The values in this table come from MACE-MPA-0+D3(BJ) calculations in MACE 0.3.16 and cover the formation energy and maximum zone-centre phonon frequency without LO shift of 6 crystals of space group P-42_1m.

| crystal | formation energy (eV/atom) | max. phonon at Γ, no LO shift (cm⁻¹) |
|---|---|---|
| GeSnO4 | −1.8751 | 772.1 |
| Al2TeO6 | −2.2284 | 805.5 |
| HfGeO4 | −2.7540 | 801.1 |
| ZrGeO4 | −2.6199 | 767.4 |
| GeSnSe4 | −0.0899 | 186.6 |
| GeSnS4 | −0.2405 | 345.7 |

In general, the maximum zone-centre phonon frequency without LO shift falls as the formation energy rises, although not in every case. Counter to this tendency, the maximum zone-centre phonon frequency without LO shift of GeSnO4 (772.1 cm⁻¹) is higher than that of ZrGeO4 (767.4 cm⁻¹), even though the formation energy of GeSnO4 is higher (−1.8751 eV/atom vs −2.6199 eV/atom). For the 3 crystals that contain tin, the mean formation energy comes to −0.7352 eV/atom. The remaining crystals average −2.5341 eV/atom. The highest formation energy belongs to GeSnSe4 (−0.0899 eV/atom), the lowest to HfGeO4 (−2.7540 eV/atom).